For each of 8 films with (11-20) faces that contain aluminium, the table gives the density of states near the Fermi level and work function as calculated with LDA in VASP. Structures: relaxed with PBEsol prior to these calculations.

| crystal | crystal structure | film | DOS within 0.2 eV of the Fermi level (states/eV per atom) | work function (eV) |
|---|---|---|---|---|
| Al2PN(11-20) | R-3m | 9.4 Å | 0.14 | 4.85 |
| Al2Ga2PdGe(11-20) | R3m | 8.6 Å | 0.33 | 4.67 |
| AlAu2Sn(11-20) | P-6m2 | 8.2 Å | 0.34 | 4.61 |
| Al3CoCu(11-20) | P3m1 | 8.1 Å | 0.49 | 4.84 |
| Al5NiCuPt2(11-20) | P3m1 | 8.1 Å | 0.53 | 4.77 |
| Al4NiRu(11-20) | R-3m | 4.0 Å | 0.71 | 4.55 |
| SrAl2(11-20) | P6/mmm | 11.6 Å | 0.82 | 3.88 |
| Al2Co(11-20) | CdI2 type | 4.1 Å | 1.00 | 4.42 |

A larger work function mostly goes with a lower density of states near the Fermi level in these crystals. A deviation: Al3CoCu(11-20) has work function 4.84 eV and density of states near the Fermi level 0.49 states/eV per atom, while Al2Ga2PdGe(11-20) has work function 4.67 eV and density of states near the Fermi level 0.33 states/eV per atom. Although the work function of Al3CoCu(11-20) is larger, its density of states near the Fermi level is higher. Another exception concerns Al5NiCuPt2(11-20) and AlAu2Sn(11-20). Although Al5NiCuPt2(11-20) has a larger work function than AlAu2Sn(11-20) (4.77 eV against 4.61 eV), its density of states near the Fermi level is higher: 0.53 states/eV per atom against 0.34 states/eV per atom. Although Al2PN(11-20) and Al3CoCu(11-20) nearly agree in work function, at 4.85 eV and 4.84 eV, their values of density of states near the Fermi level are distinct: 0.14 states/eV per atom and 0.49 states/eV per atom. Al2PN(11-20) has the largest work function in the table, 4.85 eV. The smallest is that of SrAl2(11-20), 3.88 eV.